This table reports calculated band gaps for 8 crystals of space group Imm2. The calculations used TPSS in VASP. The calculations used structures previously relaxed with PBEsol. The mean atomic mass is not a result of the calculations but follows directly from the chemical formula.

| crystal | band gap (eV) | mean atomic mass (u) |
|---|---|---|
| Mg2GeH2O5 | 4.023 | 20.3 |
| GaIn2Sb2As | 0.000 | 103.0 |
| ZrSi2Ge2C | 0.000 | 50.8 |
| Mg2SnH2O5 | 2.600 | 24.9 |
| Ta2Nb2VN5 | 0.000 | 66.9 |
| Mg2SiH2O5 | 4.739 | 15.9 |
| Al2GaSb2As | 0.648 | 73.7 |
| Al3AsP2 | 1.521 | 36.3 |

Along Mg2SiH2O5 4.739 eV, Mg2GeH2O5 4.023 eV, Mg2SnH2O5 2.600 eV, where one element descends its group in the periodic table, every step lowers the band gap. A higher mean atomic mass generally goes with a smaller band gap in this set. Comparing Al2GaSb2As with ZrSi2Ge2C gives a counterexample. The mean atomic mass of Al2GaSb2As (73.7 u) exceeds that of ZrSi2Ge2C (50.8 u), while the band gap of Al2GaSb2As (0.648 eV) is larger than that of ZrSi2Ge2C (0.000 eV). The 3 crystals that contain oxygen have a mean band gap of 3.787 eV, the others one of 0.434 eV.